Using MACE-MPA-0 calculations run in MACE 0.3.16, the longitudinal speed of sound, minimum optical phonon frequency, mean nearest-neighbour distance and shear modulus were determined for 9 crystals of space group Pmma. The results are shown below.

\begin{tabular}{lrrrr}
\hline
crystal & longitudinal speed of sound (km/s) & min. optical phonon at Γ (cm⁻¹) & mean nearest-neighbour distance (Å) & shear modulus (GPa) \\
\hline
TaVB4 & 8.321 & 129.85 & 1.9384 & 242.3 \\
TiCu & 4.997 & 86.19 & 2.6667 & 29.8 \\
CuRh & 4.843 & 98.04 & 2.5772 & 61.5 \\
VCrB4 & 10.225 & 122.65 & 1.8932 & 203.2 \\
ScVSi2 & 5.517 & 71.32 & 2.6068 & 14.8 \\
Ca2SO & 6.025 & -57.29 & 2.5651 & 31.2 \\
CoPt & 4.724 & 75.72 & 2.6051 & 90.2 \\
Al4CdCo & 5.143 & 33.77 & 2.4693 & 31.8 \\
HfNi2Si & 5.218 & -64.46 & 2.4420 & 71.5 \\
\hline
\end{tabular}

The shear modulus ranges from 14.8 GPa for ScVSi2 to 242.3 GPa for TaVB4. The mean nearest-neighbour distance and the shear modulus broadly move in opposite directions. Where the mean nearest-neighbour distance is larger, the shear modulus is usually lower. The trend does not hold for every pair. For CoPt the mean nearest-neighbour distance is 2.6051 Å, larger than the 2.4693 Å of Al4CdCo, but the shear modulus of CoPt is 90.2 GPa, which is higher than the 31.8 GPa found for Al4CdCo. Taking the 3 crystals that contain vanadium as one group, their mean shear modulus comes to 153.4 GPa, against 52.7 GPa for all other crystals in the table.

In the table of phonon frequencies, a negative value stands for an imaginary frequency. Such a mode indicates that the structure is not stable in this form.